## Computed maximum atomic spin moment and lattice parameter a for crystals with the spinel structure that contain oxygen

Listed below are 13 crystals with the spinel structure that contain oxygen together with their maximum atomic spin moment and lattice parameter a. These quantities were computed at the PBEsol level, and Quantum ESPRESSO was used for all calculations.

| crystal | max. spin moment of an atom (μB) | a (Å) |
|---|---|---|
| AlRu2O4 | 0.386 | 8.3337 |
| CdNi2O4 | 0.723 | 8.4467 |
| MgNi2O4 | 0.752 | 8.1924 |
| NaV2O4 | 1.149 | 8.5120 |
| CoRh2O4 | 2.202 | 8.4385 |
| Cr2NiO4 | 2.242 | 8.2178 |
| ZnCr2O4 | 2.410 | 8.3050 |
| AlCo2O4 | 2.724 | 8.1453 |
| CrIn2O4 | 2.874 | 8.9847 |
| Ti2MnO4 | 3.594 | 8.4633 |
| MnAl2O4 | 3.817 | 8.1887 |
| MnGa2O4 | 3.843 | 8.4291 |
| MnIn2O4 | 3.933 | 8.9910 |

The largest maximum atomic spin moment in the table is found for MnIn2O4 (3.933 μB), and the smallest for AlRu2O4 (0.386 μB). Within this set, the maximum atomic spin moment and the lattice parameter a appear to be unrelated.